The surface energy and band gap of 9 films that contain calcium were calculated with PBEsol, using Quantum ESPRESSO 7.5, and are collected in the table.

\begin{tabular}{lrrrr}
\hline
crystal & crystal structure & film & surface energy (J/m²) & band gap (eV) \\
\hline
CaCdS2O8(010) & Amm2 & 6.9 Å & 0.22 & 3.9 \\
CaCdF4(100) & C2/m & 6.2 Å & 0.40 & 4.4 \\
CaZnF4(010) & Cmmm & 14.1 Å & 0.47 & 4.3 \\
Ca3BN3(110) & P4/mmm & 5.0 Å & 0.66 & 0.9 \\
CaAlInO4(11-20) & R3m & 6.8 Å & 0.72 & 2.1 \\
CaSnO3(0001) & R-3 & 15.2 Å & 0.85 & 3.0 \\
CaSi2(11-20) & CdI2 type & 3.9 Å & 0.94 & 0.0 \\
CaMgSi(010) & Pnma & 4.4 Å & 0.97 & 0.0 \\
SrCaCdPt2(010) & Imm2 & 8.8 Å & 1.02 & 0.0 \\
\hline
\end{tabular}

The surface energy ranges from 0.22 J/m² for CaCdS2O8(010) to 1.02 J/m² for SrCaCdPt2(010). In most cases, the surface energy is lower where the band gap is larger. CaSnO3(0001) and Ca3BN3(110) depart from this tendency. CaSnO3(0001) has the larger band gap (3.0 eV against 0.9 eV), yet its surface energy (0.85 J/m²) is higher than that of Ca3BN3(110) (0.66 J/m²).